# Results of a calculation of ionisation energy and surface energy for films with (11-20) faces

Collected here are the ionisation energy and surface energy of 14 films with (11-20) faces. None of the values is taken from experiment, since each was obtained in an r2SCAN calculation with VASP.

```
crystal           crystal structure    film  ionisation energy (eV)  surface energy (J/m²)
Ga4CdSb4S(11-20)                R3m   4.3 Å                    5.17                  0.424
SrGaSiH(11-20)                 P3m1   6.3 Å                    3.96                  0.932
BaSrO2(11-20)                 P-6m2   9.1 Å                    2.18                  0.906
In2SbAs(11-20)                  R3m   6.7 Å                    4.96                  0.500
AlIn2P2N(11-20)                P3m1   7.7 Å                    5.53                  0.737
Al3As2P(11-20)                 P3m1   7.9 Å                    5.76                  0.893
Al2InP3(11-20)                 P3m1   6.0 Å                    5.69                  0.938
Li2S(11-20)                P6_3/mmc   5.8 Å                    5.24                  0.542
ZnSe(11-20)                wurtzite   6.1 Å                    6.18                  0.405
MgO(11-20)                 wurtzite   8.3 Å                    5.83                  1.581
MgPbTeSe(11-20)                 R3m   8.5 Å                    5.26                  0.295
Cd2TeS(11-20)                   R3m   6.5 Å                    5.75                  0.309
MgZnO2(11-20)                 P-6m2   7.0 Å                    4.93                  1.260
Cs2O(11-20)                    R-3m  18.6 Å                    2.11                  0.233
```

The surface energy spans a range from 0.233 J/m² for Cs2O(11-20) up to 1.581 J/m² for MgO(11-20). Across this table, the ionisation energy and the surface energy show no clear relation to each other. For Al3As2P(11-20) the ionisation energy is 5.76 eV and for MgO(11-20) it is 5.83 eV, so the two hardly differ, yet the surface energy amounts to 0.893 J/m² in the first case and 1.581 J/m² in the second. Averaged over the 3 crystals that contain magnesium, the surface energy comes to 1.045 J/m², compared with 0.620 J/m² for the others.